Computed change in volume per atom and distance to the site's neighbours of point defects in crystals that contain tellurium

The table below contains 8 point defects in crystals that contain tellurium. For each of them it gives the change in volume per atom and distance to the site's neighbours, which were calculated with SevenNet-l3i5 using SevenNet 0.13.0.

| crystal | crystal structure | defect | change in volume (%) | mean distance to neighbours (Å) |
|---|---|---|---|---|
| NaBiTe2 | R3m | 25% Mg | -5.573 | 2.85 |
| Mg3Te2Se | I-4m2 | 6.67% Mn | -0.518 | 2.64 |
| GaCd2AgTe4 | I-42m | Al-doped, cell of 32 atoms | -0.158 | 2.66 |
| AlAgTe2 | I-42d | 12.5% Hg | 0.662 | 2.91 |
| ReTe2 | Pa-3 | 6.25% Bi | 1.018 | 2.81 |
| Ca4Te3Se | Pm-3m | 25% Bi | 1.501 | 3.16 |
| Pb2TeS | R-3m | Cl-doped, cell of 28 atoms | 1.540 | 3.21 |
| Cu2HgSnTe4 | I-42m | 25% Pb | 7.671 | 3.08 |

Crystals with a larger distance to the site's neighbours mostly have a larger change in volume per atom as well, though not in every case. NaBiTe2 with 25% Mg and Al-doped GaCd2AgTe4 go against this tendency. The distance to the site's neighbours of NaBiTe2 with 25% Mg (2.85 Å) is larger than that of Al-doped GaCd2AgTe4 (2.66 Å), yet its change in volume per atom (-5.573 %) is smaller than the change in volume per atom of Al-doped GaCd2AgTe4 (-0.158 %). Of all crystals in the table, Cl-doped Pb2TeS has the largest distance to the site's neighbours (3.21 Å) and Mg3Te2Se with 6.67% Mn the smallest (2.64 Å).